**Calculated surface energy and mean nearest-neighbour distance for films with (010) faces**

The table lists the surface energy and mean nearest-neighbour distance of 10 films with (010) faces, all calculated with MACE-MPA-0 in MACE 0.3.16.

| crystal | crystal structure | film | surface energy (J/m²) | mean nearest-neighbour distance (Å) |
|---|---|---|---|---|
| Ga3Sb2As(010) | Imm2 | 6.4 Å | 0.40 | 2.53 |
| TiSi(010) | Cmmm | 12.5 Å | 1.22 | 2.61 |
| BeAl2Ni3(010) | Cmmm | 12.0 Å | 1.54 | 2.36 |
| TaNbAs4(010) | Cm | 6.7 Å | 1.55 | 2.55 |
| ScTaO4(010) | P-1 | 10.2 Å | 1.63 | 1.96 |
| ZrTiSi4(010) | Amm2 | 5.4 Å | 1.98 | 2.50 |
| CoNiSiGe(010) | Pmc2_1 | 17.4 Å | 2.06 | 2.30 |
| Al2SiGeO7(010) | Cm | 3.9 Å | 2.13 | 1.77 |
| FeNi(010) | P4/mmm | 7.2 Å | 2.58 | 2.45 |
| FeCoB2(010) | Amm2 | 4.3 Å | 2.74 | 1.94 |

Of the crystals in the table, FeCoB2(010) has the highest surface energy, at 2.74 J/m², while Ga3Sb2As(010) has the lowest, at 0.40 J/m². On the whole, the mean nearest-neighbour distance is smaller where the surface energy is higher, although the rule is not strict. One exception is FeNi(010), which has a higher surface energy than ScTaO4(010) (2.58 J/m² against 1.63 J/m²) but a larger mean nearest-neighbour distance (2.45 Å against 1.96 Å).